For 9 point defects in crystals that contain gallium I calculated substitution energy and distance to the site's neighbours with r2SCAN. The runs were done in VASP 6.6.1, and the results are in the table.

```
crystal      crystal structure                      defect  substitution energy (eV)  mean distance to neighbours (Å)
SrGa2                   P6/mmm  Ca-doped, cell of 24 atoms                      0.14                            3.420
Hf2GaSb3                 P-4m2  Ge-doped, cell of 24 atoms                      0.07                            2.874
Ga2Au             antifluorite  Hg-doped, cell of 24 atoms                      0.75                            2.776
Ga4SnSb2Te               I-42m  Bi-doped, cell of 32 atoms                      0.95                            2.738
Ga7Sb6As                   R3m  Sn-doped, cell of 42 atoms                      0.85                            2.612
Al2Ga4As3P3                 Pm  Sn-doped, cell of 24 atoms                      2.56                            2.575
GaInAsP                    R3m  Ge-doped, cell of 32 atoms                      1.33                            2.442
Li3AlGa2O6                C2/m  Zn-doped, cell of 48 atoms                      5.03                            2.156
LiGaO2                    R-3m   N-doped, cell of 28 atoms                      5.29                            2.122
```

In most cases, the crystal with the larger distance to the site's neighbours has the lower substitution energy. The tendency breaks for Ca-doped SrGa2 and Ge-doped Hf2GaSb3. Although the distance to the site's neighbours of Ca-doped SrGa2 (3.420 Å) is larger than that of Ge-doped Hf2GaSb3 (2.874 Å), the substitution energy of Ca-doped SrGa2 (0.14 eV) is higher than that of Ge-doped Hf2GaSb3 (0.07 eV). The largest distance to the site's neighbours in the table belongs to Ca-doped SrGa2 (3.420 Å), the smallest to N-doped LiGaO2 (2.122 Å).

Defect energies are for neutral defects, with atoms exchanged with the pure elements.